The minimum direct gap and density shown below were not measured but calculated, with r2SCAN in the unnamed code, for 13 crystals that contain aluminium.

```
crystal              minimum direct gap (eV)  density (g/cm³)
AlBiO3 (R32)                           1.498              7.8
Al2GaB3As6 (P3m1)                      0.429              4.6
Ga3AlAs4 (Amm2)                        1.179              4.9
LaAlSnPbO6 (F-43m)                     3.947              8.0
SrHfAl2O6 (Imm2)                       4.614              6.7
MgHfAl2O6 (R32)                        4.529              6.3
YSc2Al2N5 (R3m)                        1.698              4.7
Al4O5 (Cmcm)                           1.425              3.4
Al2GaInN4 (P-42m)                      2.368              5.2
Al4In4Sb3AsP4 (R3m)                    0.695              4.4
Al2B4AsP5 (Pmm2)                       0.368              3.1
ScAlBi2O6 (R3)                         2.150              7.4
Al2Ga3SbP4 (R3m)                       0.373              3.9
```

As a rule of thumb for this table, a higher density mostly comes with a larger minimum direct gap, even if not every pair of crystals follows it. Not every pair follows the trend, however. AlBiO3 has a higher density than MgHfAl2O6, with 7.8 g/cm³ compared with 6.3 g/cm³, but its minimum direct gap of 1.498 eV is smaller than the 4.529 eV of MgHfAl2O6. Another case worth looking at is Al2GaB3As6, whose density of 4.6 g/cm³ is higher than the 3.4 g/cm³ of Al4O5, while its minimum direct gap of 0.429 eV is nevertheless smaller than the 1.425 eV we find for Al4O5. Among the crystals listed, 6 contain oxygen. Their density averages 6.6 g/cm³, compared with 4.4 g/cm³ for the others.